## Point defects in crystals that contain sulfur: maximum gap near the Fermi level and distance to the site's neighbours

For this exercise we computed the maximum gap near the Fermi level and distance to the site's neighbours of 9 point defects in crystals that contain sulfur with PBEsol, using SIESTA 5.4.2, and collected the results in the following table.

| crystal | crystal structure | defect | max. gap near the Fermi level (eV) | mean distance to neighbours (Å) |
|---|---|---|---|---|
| Li2S | Immm | Br-doped, +3.6% biaxial strain in the (110) plane, cell of 24 atoms | 2.83 | 2.76 |
| MgPbSeS | Cm | 25% Cl, −1.6% biaxial strain in the (11-20) plane | 0.57 | 2.91 |
| GeSnSe2S2 | – | 25% Ga, sheet | 0.39 | 2.57 |
| BaLaAlS4 | P2_1/m | Sn-doped, cell of 28 atoms | 1.03 | 2.50 |
| Pt3Se4S2 | – | Cl-doped, sheet, cell of 27 atoms | 0.93 | 2.61 |
| CdS | wurtzite | Hg-doped, cell of 36 atoms | 1.19 | 2.53 |
| Cu2ZnSnS4 | I-4 | Se-doped, cell of 40 atoms | 0.47 | 2.50 |
| GeSb2Te2S2 | – | 25% Sn, sheet | 0.40 | 2.75 |
| ZnS | zinc blende | 12.5% Ag | 1.83 | 2.42 |

The maximum gap near the Fermi level ranges from 0.39 eV for GeSnSe2S2 with 25% Ga up to 2.83 eV for Br-doped Li2S. The maximum gap near the Fermi level and the distance to the site's neighbours do not appear to be related in any clear way for these crystals.